The table lists refractive index at 589 nm with excitons and exciton binding energy for 10 crystals of space group C2/m that contain oxygen. All values are calculated with HSE06+BSE in VASP. Crystal structures relaxed with r2SCAN before these calculations.

| crystal | refractive index at 589 nm, with excitons | binding energy of the lowest direct exciton (eV) |
|---|---|---|
| Ta2O5 | 2.09 | 0.7 |
| NbInO4 | 2.16 | 1.0 |
| Al2O3 | 1.77 | 0.5 |
| Ca2Nb2O7 | 1.98 | 1.6 |
| HfSi3O8 | 1.92 | 0.7 |
| Sc2Si2O7 | 1.91 | 1.2 |
| Ba2Nb2O7 | 1.89 | 1.7 |
| YNbO4 | 2.12 | 1.1 |
| Sc2Ge2O7 | 1.96 | 0.9 |
| TiSi3O8 | 2.05 | 0.8 |

Of all entries, NbInO4 has the highest refractive index at 589 nm with excitons and Al2O3 the lowest refractive index at 589 nm with excitons, with 2.16 and 1.77. Exciton binding energy and refractive index at 589 nm with excitons show no clear relation in this table.